The density of states near the Fermi level and change in volume per atom below are computed values. We got them with PBE in VASP, for 10 point defects in crystals that contain silicon.

<table>
<tr><th>crystal</th><th>crystal structure</th><th>defect</th><th>DOS within 0.4 eV of the Fermi level (states/eV per atom)</th><th>change in volume (%)</th></tr>
<tr><td>Ti3Co2NiSi3</td><td>Amm2</td><td>16.7% In</td><td>0.75</td><td>4.80</td></tr>
<tr><td>Ti3NiSi4</td><td>Pm</td><td>25% As</td><td>0.61</td><td>2.21</td></tr>
<tr><td>PdPtSi</td><td>half-Heusler</td><td>As-doped, cell of 24 atoms</td><td>0.47</td><td>1.39</td></tr>
<tr><td>TiSi</td><td>Pnma</td><td>6.25% Sc</td><td>0.44</td><td>1.22</td></tr>
<tr><td>MoSiC2</td><td>P3m1</td><td>Cr-doped, cell of 32 atoms</td><td>0.40</td><td>-1.04</td></tr>
<tr><td>NbSiC2</td><td>P3m1</td><td>Ga-doped, cell of 36 atoms</td><td>0.36</td><td>1.00</td></tr>
<tr><td>CaIrSi3</td><td>I4mm</td><td>In-doped, cell of 25 atoms</td><td>0.35</td><td>2.84</td></tr>
<tr><td>NbV2WSi8</td><td>Pmmm</td><td>Mn-doped, cell of 24 atoms</td><td>0.34</td><td>-1.24</td></tr>
<tr><td>Pt2SiGe</td><td>P2_1/m</td><td>12.5% As</td><td>0.30</td><td>0.53</td></tr>
<tr><td>SiSn</td><td>R3m</td><td>6.25% P</td><td>0.19</td><td>0.12</td></tr>
</table>

The density of states near the Fermi level runs from 0.19 states/eV per atom for SiSn with 6.25% P up to 0.75 states/eV per atom for Ti3Co2NiSi3 with 16.7% In. Put the change in volume per atom next to the density of states near the Fermi level. Mostly, when one goes up, so does the other. The trend isn't perfect. Compare In-doped CaIrSi3 with TiSi with 6.25% Sc. Change in volume per atom: 2.84 % and 1.22 %. Density of states near the Fermi level: 0.35 states/eV per atom and 0.44 states/eV per atom. So In-doped CaIrSi3 has the larger change in volume per atom, but its density of states near the Fermi level is lower. Split the table. The 3 crystals that contain titanium have a mean density of states near the Fermi level of 0.60 states/eV per atom. The others have 0.34 states/eV per atom.